This table holds electron affinity, band gap and ionisation energy of 7 films that contain phosphorus. Each value is an LDA result from GPAW 26.7.0. Geometries were taken from PBEsol relaxations done before these calculations.

<table>
<tr><th>crystal</th><th>crystal structure</th><th>film</th><th>electron affinity (eV)</th><th>band gap (eV)</th><th>ionisation energy (eV)</th></tr>
<tr><td>Ga3InSb2AsP(010)</td><td>Cm</td><td>10.5 Å</td><td>4.19</td><td>0.70</td><td>4.89</td></tr>
<tr><td>AlGa2As2P(010)</td><td>Imm2</td><td>17.8 Å</td><td>4.40</td><td>0.84</td><td>5.24</td></tr>
<tr><td>Ga2AsP(11-20)</td><td>R3m</td><td>7.8 Å</td><td>4.34</td><td>1.01</td><td>5.35</td></tr>
<tr><td>Al3SbAsP(010)</td><td>Cm</td><td>6.1 Å</td><td>5.30</td><td>0.17</td><td>5.47</td></tr>
<tr><td>Al2GaAs2P(11-20)</td><td>P3m1</td><td>5.9 Å</td><td>5.27</td><td>0.29</td><td>5.56</td></tr>
<tr><td>BeGeAsP(11-20)</td><td>R3m</td><td>3.8 Å</td><td>4.50</td><td>1.14</td><td>5.64</td></tr>
<tr><td>AlGaSbP(11-20)</td><td>P3m1</td><td>4.1 Å</td><td>4.12</td><td>1.53</td><td>5.65</td></tr>
</table>

Of all entries, AlGaSbP(11-20) shows the largest band gap (1.53 eV) and Al3SbAsP(010) the smallest (0.17 eV). Sorting by band gap brings out an inverse trend. A larger band gap generally means a smaller electron affinity. The tendency does not always hold. For BeGeAsP(11-20), the band gap is larger than for Ga3InSb2AsP(010) (1.14 eV against 0.70 eV), and still its electron affinity is larger (4.50 eV against 4.19 eV).